# Crystals with the rock-salt structure, lattice parameter a and density from calculation

The table lists the lattice parameter a and density of 18 crystals with the rock-salt structure, calculated with PBEsol+D3(BJ) in GPAW. Mean atomic masses are derived from the formulae and do not result from the calculations.

\begin{tabular}{lrrr}
\hline
crystal & a (Å) & mean atomic mass (u) & density (g/cm³) \\
\hline
CdO & 4.65 & 64.2 & 8.5 \\
ZrN & 4.51 & 52.6 & 7.6 \\
InTe & 6.06 & 121.2 & 7.2 \\
SnAs & 5.64 & 96.8 & 7.2 \\
SnSe & 5.87 & 98.8 & 6.5 \\
FeO & 4.24 & 35.9 & 6.3 \\
ZrS & 5.10 & 61.6 & 6.2 \\
SrO & 5.09 & 51.8 & 5.2 \\
TiC & 4.26 & 29.9 & 5.1 \\
BaS & 6.28 & 84.7 & 4.5 \\
CsH & 6.12 & 67.0 & 3.9 \\
NaF & 4.55 & 21.0 & 3.0 \\
LiF & 3.93 & 13.0 & 2.8 \\
KF & 5.19 & 29.0 & 2.8 \\
NaCl & 5.50 & 29.2 & 2.3 \\
LiCl & 4.96 & 21.2 & 2.3 \\
KCl & 6.12 & 37.3 & 2.2 \\
LiH & 3.89 & 4.0 & 0.9 \\
\hline
\end{tabular}

BaS has the largest lattice parameter a in the table (6.28 Å), and LiH has the smallest lattice parameter a (3.89 Å). The data show a general trend of lattice parameter a rising with mean atomic mass. For ZrN and KF the trend does not hold: ZrN has the higher mean atomic mass (52.6 u, 29.0 u for KF), and its lattice parameter a of 4.51 Å is smaller than the 5.19 Å of KF. Averaged over the 3 crystals that contain lithium, the lattice parameter a is 4.26 Å. The other crystals average 5.28 Å. For LiF 3.93 Å, NaF 4.55 Å, KF 5.19 Å, where a single element is replaced by its heavier homologue, the lattice parameter a rises at every step.